**Results: band gap, effective hole mass and effective electron mass of crystals of two elements**

For 6 crystals of two elements, the band gap, effective hole mass and effective electron mass were computed with optB86b-vdW using VASP, and the results are collected in the following table. All structures were relaxed beforehand with PBEsol, and these geometries were kept for the present calculations. The mean atomic mass in the table is not a calculated result but follows from the chemical formula.

```json
[
  {"crystal": "Si7Ge3", "structure": "Imm2", "mean atomic mass (u)": 41.4, "band gap (eV)": 0.42, "hole mass (mₑ)": 0.18, "electron mass (mₑ)": 0.2},
  {"crystal": "SnC", "structure": "P6_3mc", "mean atomic mass (u)": 65.4, "band gap (eV)": 0.90, "hole mass (mₑ)": 0.22, "electron mass (mₑ)": 0.1},
  {"crystal": "Ge3C5", "structure": "P-43m", "mean atomic mass (u)": 34.7, "band gap (eV)": 1.18, "hole mass (mₑ)": 0.53, "electron mass (mₑ)": 0.4},
  {"crystal": "Sn3O4", "structure": "P4_2/mbc", "mean atomic mass (u)": 60.0, "band gap (eV)": 1.44, "hole mass (mₑ)": 1.07, "electron mass (mₑ)": 0.3},
  {"crystal": "Pb3O4", "structure": "P4_2/mbc", "mean atomic mass (u)": 97.9, "band gap (eV)": 1.19, "hole mass (mₑ)": 1.10, "electron mass (mₑ)": 0.4},
  {"crystal": "CaC2", "structure": "P-1", "mean atomic mass (u)": 21.4, "band gap (eV)": 1.32, "hole mass (mₑ)": 2.19, "electron mass (mₑ)": 0.4}
]
```

The effective hole masses roughly follow the effective electron masses, with the larger effective hole masses found mostly among the crystals of larger effective electron mass. Compare Si7Ge3 and SnC: the effective electron mass is larger for Si7Ge3 (0.2 mₑ against 0.1 mₑ), whereas the effective hole mass of Si7Ge3 is smaller (0.18 mₑ against 0.22 mₑ). This does not follow the tendency.